Results: density and volume per atom of crystals of space group Amm2 that contain nitrogen

For 11 crystals of space group Amm2 that contain nitrogen, we calculated the density and volume per atom with MACE-MPA-0 in MACE 0.3.16, and the results are collected below. The mean atomic mass depends only on the formula, so it is not an outcome of the calculations.

| crystal | density (g/cm³) | volume per atom (Å³) | mean atomic mass (u) |
|---|---|---|---|
| ZrTiW2N2 | 11.1 | 13.303 | 89.13 |
| Ta3Nb2N5 | 12.2 | 10.894 | 79.87 |
| Al2GaInAs3N | 4.7 | 21.251 | 59.66 |
| TaV2CN2 | 9.2 | 9.676 | 53.81 |
| Nb8C3N5 | 7.9 | 11.183 | 53.08 |
| Zr3VCN3 | 6.8 | 11.553 | 47.33 |
| YGa3N4 | 5.5 | 13.377 | 44.26 |
| YSc4InN6 | 4.5 | 14.291 | 38.97 |
| ScV3NiN5 | 3.6 | 14.933 | 32.65 |
| Ti3VCN3 | 5.5 | 9.364 | 31.07 |
| Al8SiCS2N4 | 2.8 | 13.925 | 23.51 |

There is a general tendency here: where the density is higher, the mean atomic mass is usually higher as well. One exception is Zr3VCN3 against Al2GaInAs3N: Zr3VCN3 has the higher density (6.8 g/cm³ against 4.7 g/cm³), yet its mean atomic mass is lower, at 47.33 u compared with 59.66 u.

Why is Al2GaInAs3N less dense than Zr3VCN3 when its atoms are heavier? Its volume per atom is 21.251 Å³, against 11.553 Å³ for Zr3VCN3, and that is what decides it. Ta3Nb2N5 has the highest density in the table, at 12.2 g/cm³, while Al8SiCS2N4 has the lowest density, at 2.8 g/cm³.